## Formation energy, density and volume per atom for a set of crystals that contain calcium

This table gives the formation energy, density and volume per atom for 9 crystals that contain calcium. The values come from calculations with PET-MAD-S 1.6+D3(BJ), done in UPET 0.3.1. Unlike the other columns, the mean atomic mass comes from the formula alone.

| crystal | structure | formation energy (eV/atom) | mean atomic mass (u) | density (g/cm³) | volume per atom (Å³) |
|---|---|---|---|---|---|
| Cs5Ca2As3 | I4/mmm | -0.7364 | 97 | 4.20 | 38.4 |
| Cs2Ca2Br3Cl3 | Pmm2 | -2.5636 | 69 | 3.41 | 33.7 |
| CaZnSeS | P3m1 | -1.4333 | 54 | 3.43 | 26.2 |
| CaCd2As2 | P-3m1 | -0.7599 | 83 | 5.83 | 23.6 |
| CaMgZn4As4 | P2/m | -0.6249 | 63 | 5.31 | 19.5 |
| Ca2NCl | P-3m1 | -1.8377 | 32 | 2.88 | 18.7 |
| SrCa2SnF8 | P4mm | -3.5864 | 37 | 4.11 | 14.8 |
| Ca2PbF6 | P-3m1 | -3.7195 | 45 | 5.05 | 14.7 |
| CaSnF4 | P4/nmm | -3.2779 | 39 | 4.48 | 14.5 |

The volume per atom and the mean atomic mass tend to rise together. Where the volume per atom is larger, the mean atomic mass is mostly higher too. Ca2NCl does not fit the pattern when set beside Ca2PbF6. Its volume per atom is larger (18.7 Å³ against 14.7 Å³). Its mean atomic mass is lower (32 u against 45 u).